### Crystals of space group P-6m2 that contain nitrogen: density of states near the Fermi level and Fermi velocity

The values of density of states near the Fermi level and Fermi velocity shown here for 6 crystals of space group P-6m2 that contain nitrogen were obtained from calculations with PW91, run in SIESTA. The calculations start from structures that had previously been relaxed with PBE. The mean atomic mass depends only on the formula of a crystal and is therefore not part of the calculated results.

```
crystal  DOS within 0.2 eV of the Fermi level (states/eV per atom)  mean atomic mass (u)  mean Fermi velocity (×10⁵ m/s)
TiNbN2                                                       0.474                  42.2                             3.6
VMoN2                                                        0.479                  43.7                             4.2
MnMoN2                                                       0.570                  44.7                             1.6
NbMoN2                                                       0.456                  54.2                             4.8
TaMoN2                                                       0.465                  76.2                             4.7
WMoN2                                                        0.548                  77.0                             6.1
```

- Among these crystals, WMoN2 has the highest Fermi velocity, 6.1 ×10⁵ m/s, and MnMoN2 has the lowest, 1.6 ×10⁵ m/s.
- Crystals with a higher Fermi velocity tend to have a higher mean atomic mass as well, though not in every case.
- A departure from this pattern is seen for TiNbN2 and MnMoN2. Their Fermi velocities are 3.6 ×10⁵ m/s and 1.6 ×10⁵ m/s, so TiNbN2 has the higher Fermi velocity, but the mean atomic masses are 42.2 u and 44.7 u, so the mean atomic mass of TiNbN2 is lower.
- In the series VMoN2 4.2 ×10⁵ m/s, NbMoN2 4.8 ×10⁵ m/s, TaMoN2 4.7 ×10⁵ m/s, only one element changes, moving down a group of the periodic table, but the Fermi velocity does not change in a single direction.